### Computed minimum direct gap and electron affinity for films with (110) faces

For 13 films with (110) faces, the table lists minimum direct gap and electron affinity. These are calculated values, obtained with HSE06 in the unnamed plane-wave code. Bear in mind that the structures were relaxed with a different method, r2SCAN, before these runs.

```
crystal,crystal structure,film,minimum direct gap (eV),electron affinity (eV)
LuVO4(110),I4_1/amd,10.0 Å,4.2,4.44
BeSnSb2(110),I-42d,14.9 Å,0.8,4.41
TiNiGe(110),half-Heusler,9.9 Å,0.6,4.00
Hf2InPt2Sb(110),I-42d,4.5 Å,0.3,3.84
HfO2(110),P4_2/mnm,10.4 Å,4.6,3.57
Mg2Ge(110),antifluorite,11.2 Å,0.7,3.55
ZrTiO4(110),C2/m,11.0 Å,4.9,3.19
BaSrSi4(110),C222_1,20.0 Å,0.4,3.15
Na3Bi(110),Fm-3m,10.8 Å,0.2,3.10
BiAsSe(110),Pnma,5.2 Å,1.6,3.08
AlN(110),zinc blende,4.6 Å,3.4,3.03
LaNiBi(110),half-Heusler,4.7 Å,1.0,2.38
Li2VO2F(110),C2/m,7.9 Å,1.8,1.97
```

The electron affinity ranges from 1.97 eV for Li2VO2F(110) up to 4.44 eV for LuVO4(110). I can't see any clear relation between electron affinity and minimum direct gap in this table. The mean electron affinity is 2.85 eV for the 3 crystals that contain bismuth and 3.52 eV for all the others.